### Survey of formation energy, static permittivity and Poisson's ratio across crystals of space group Pm-3m that contain sulfur

This section reports calculated formation energy, static permittivity and Poisson's ratio for 10 crystals of space group Pm-3m that contain sulfur. All values come from PBE calculations carried out in VASP 6.6.1.

| crystal | formation energy (eV/atom) | static relative permittivity | Poisson's ratio |
|---|---|---|---|
| Rb8SeS3 | -1.023 | 6.6 | 0.29 |
| Rb8Se3S | -1.051 | 6.5 | 0.29 |
| K8SeS3 | -1.072 | 6.4 | 0.28 |
| K8Se3S | -1.092 | 6.4 | 0.28 |
| Mg4Se3S | -1.272 | 23.1 | 0.22 |
| Li8Se3S | -1.290 | 8.1 | 0.19 |
| Li8SeS3 | -1.329 | 7.9 | 0.18 |
| Sr4Se3S | -2.077 | 12.5 | 0.23 |
| Ba4Se3S | -2.084 | 15.8 | 0.25 |
| Ba4SeS3 | -2.102 | 15.9 | 0.25 |

There is a general tendency for the formation energy to be lower where the static permittivity is higher, although the pattern is not strict. Mg4Se3S and Sr4Se3S illustrate an exception: the static permittivity of Mg4Se3S (23.1) is higher than that of Sr4Se3S (12.5), but the formation energy of Mg4Se3S (-1.272 eV/atom) is higher than that of Sr4Se3S (-2.077 eV/atom).